# Outward shift of the neighbours and gap between filled and empty levels for a set of point defects in crystals that contain cadmium

GPAW calculations with PBE gave the outward shift of the neighbours and gap between filled and empty levels of the 17 point defects in crystals that contain cadmium in the table.

| crystal | crystal structure | defect | mean outward shift of neighbours (Å) | gap between filled and empty levels (eV) |
|---|---|---|---|---|
| CdF2 | fluorite | F vacancy, cell of 23 atoms | 0.069 | 0.00 |
| Cd8Te6SeS | Pmm2 | Cd vacancy (next to 1 Se and 3 Te), cell of 31 atoms | -0.228 | 0.00 |
| Cs2CdHgF6 | Fm-3m | F vacancy, cell of 29 atoms | -0.018 | 0.00 |
| CdSe | zinc blende | Cd vacancy, cell of 31 atoms | -0.163 | 0.00 |
| Ga2CdTe4 | I-4 | Cd vacancy, cell of 34 atoms | -0.308 | 0.00 |
| Cd3TeSeS | P3m1 | Cd vacancy (next to 1 S and 3 Te), cell of 23 atoms | -0.269 | 0.00 |
| Lu2CdS4 | spinel | Cd vacancy, cell of 27 atoms | 0.047 | 0.00 |
| CdPtF6 | R-3 | Pt vacancy, cell of 31 atoms | 0.445 | 0.00 |
| Li4ZnCd3As4 | P-43m | As vacancy, cell of 23 atoms | -0.029 | 0.00 |
| Be2Cd2TeS3 | P3m1 | Cd-on-Be antisite (site 1 of 2), cell of 32 atoms | 0.253 | 0.00 |
| CdBr2 | – | Cd vacancy, sheet, cell of 35 atoms | 0.124 | 0.03 |
| Zn3CdS4 | P3m1 | Cd-on-S antisite (site 1 of 4), cell of 32 atoms | 0.221 | 0.12 |
| Cd5HgTe3S3 | Pm | Cd vacancy (site 2 of 5), cell of 23 atoms | -0.319 | 0.34 |
| CdPbSeS | R3m | Se-on-S antisite, cell of 28 atoms | 0.059 | 0.60 |
| ZnCd2Te3 | P3m1 | Te vacancy (next to 4 Cd), cell of 23 atoms | -0.097 | 0.90 |
| MgCd3Te4 | P3m1 | Te vacancy (site 1 of 4), cell of 31 atoms | 0.083 | 1.06 |
| ZnCdGe2O6 | R3 | Cd-on-Zn antisite, cell of 40 atoms | 0.113 | 1.73 |

The outward shift of the neighbours ranges from -0.319 Å for the Cd vacancy in Cd5HgTe3S3 to 0.445 Å for the Pt vacancy in CdPtF6. No pattern connecting outward shift of the neighbours and gap between filled and empty levels emerges from this table. Crystals that contain tellurium (7 in the table) average -0.126 Å in outward shift of the neighbours, while the others average 0.087 Å.